## Band gap and mean nearest-neighbour distance of crystals that contain potassium

The values in this table are calculated band gap and mean nearest-neighbour distance for 11 crystals that contain potassium, obtained with WC as implemented in GPAW 26.7.0. The column of mean atomic mass is derived from the formula alone and involves no calculation.

| crystal | band gap (eV) | mean atomic mass (u) | mean nearest-neighbour distance (Å) |
|---|---|---|---|
| K4Br2O (I4/mmm) | 1.1 | 47.5 | 2.766 |
| K2Hg2BiSb (P-6m2) | 0.0 | 135.0 | 3.134 |
| KMgAs (P4/nmm) | 1.2 | 46.1 | 2.957 |
| K3NaTeSeO6 (P3) | 3.9 | 36.9 | 2.078 |
| KMgBi (P4/nmm) | 0.5 | 90.8 | 3.206 |
| KNbO3 (cubic perovskite) | 1.5 | 36.0 | 2.155 |
| KMgSb (P4/nmm) | 1.3 | 61.7 | 3.137 |
| K2Se (antifluorite) | 2.2 | 52.4 | 3.298 |
| K2MoCl6 (Fm-3m) | 0.0 | 43.0 | 2.611 |
| KNaSe (Pnma) | 2.1 | 47.0 | 3.044 |
| KMgP (P4/nmm) | 1.8 | 31.5 | 2.878 |

Across the table, the mean nearest-neighbour distance tends to be larger in crystals whose mean atomic mass is higher. The tendency does not hold for K2Hg2BiSb and K2Se. Although the mean atomic mass of K2Hg2BiSb, 135.0 u, is higher than that of K2Se, 52.4 u, its mean nearest-neighbour distance of 3.134 Å is smaller than the 3.298 Å of K2Se.